## Table of Fermi velocity and density of states near the Fermi level: crystals that contain hydrogen

We calculated the Fermi velocity and density of states near the Fermi level of 6 crystals that contain hydrogen with MS2 in VASP and give the results in the table. The mean atomic mass is read off the formula, so it does not depend on the calculations.

```
crystal  structure  mean atomic mass (u)  mean Fermi velocity (×10⁵ m/s)  DOS within 0.2 eV of the Fermi level (states/eV per atom)
LuH2      fluorite                    59                           7.404                                                        0.2
LaH2      fluorite                    47                           5.331                                                        0.3
ZrHClO        Pmm2                    36                           2.347                                                        0.5
YH2       fluorite                    30                           6.606                                                        0.2
TiHClO        Pmm2                    25                           2.496                                                        0.4
ScH2      fluorite                    16                           5.967                                                        0.2
```

On the whole, the density of states near the Fermi level falls as the Fermi velocity rises: where the Fermi velocity is higher, the density of states near the Fermi level tends to be lower. The Fermi velocity is highest for LuH2 (7.404 ×10⁵ m/s) and lowest for ZrHClO (2.347 ×10⁵ m/s).